Set out below are the work function and density of states near the Fermi level of 19 films with (010) faces that contain germanium. Every value was calculated with the unnamed code, using r2SCAN. The geometries used here are those obtained from an earlier relaxation with PBEsol.

| crystal | crystal structure | film | work function (eV) | DOS within 0.2 eV of the Fermi level (states/eV per atom) |
|---|---|---|---|---|
| Si4Ge3SnC2(010) | Cm | 5.5 Å | 5.001 | 0.33 |
| Si3GeC(010) | Cm | 5.3 Å | 4.856 | 0.21 |
| Si2Ge3Pb(010) | Imm2 | 12.2 Å | 4.847 | 0.19 |
| Co4SiGe3(010) | Cm | 7.3 Å | 4.833 | 0.74 |
| NiPtSiGe(010) | P2_1/m | 5.3 Å | 4.801 | 0.52 |
| NiPtGe2(010) | P2_1/c | 14.8 Å | 4.739 | 0.36 |
| PdPtGe2(010) | Pmn2_1 | 11.4 Å | 4.736 | 0.30 |
| NiPdSiGe(010) | P2_1/m | 3.4 Å | 4.733 | 0.43 |
| Ni4SiGe(010) | Pmn2_1 | 10.0 Å | 4.684 | 0.59 |
| CoNiSiGe(010) | P2_1/m | 9.7 Å | 4.657 | 0.41 |
| SiGe3SnPb2C(010) | Amm2 | 20.7 Å | 4.545 | 0.28 |
| W3Si4Ge2(010) | C2/m | 6.9 Å | 4.341 | 0.62 |
| W2MoSi5Ge(010) | Cm | 9.1 Å | 4.313 | 0.47 |
| NbW2SiGe5(010) | Cm | 9.3 Å | 4.261 | 0.64 |
| NiPdGe2(010) | Pmc2_1 | 6.0 Å | 4.248 | 0.51 |
| LaPt2SiGe(010) | Pmm2 | 6.5 Å | 4.031 | 0.59 |
| BaSrRh4Ge4(010) | C2/m | 8.4 Å | 3.879 | 0.51 |
| Zr2SiGe(010) | Pmn2_1 | 21.0 Å | 2.579 | 0.38 |
| Sr2LiGe3(010) | Pnnm | 17.6 Å | 2.435 | 0.18 |

The extremes of work function are found in Si4Ge3SnC2(010) (5.001 eV) and Sr2LiGe3(010) (2.435 eV). As far as these crystals are concerned, the work function and the density of states near the Fermi level seem to vary independently. With work functions of 4.847 eV and 4.833 eV, Si2Ge3Pb(010) and Co4SiGe3(010) are hardly distinguishable in this respect, yet the density of states near the Fermi level is 0.19 states/eV per atom for the one and 0.74 states/eV per atom for the other.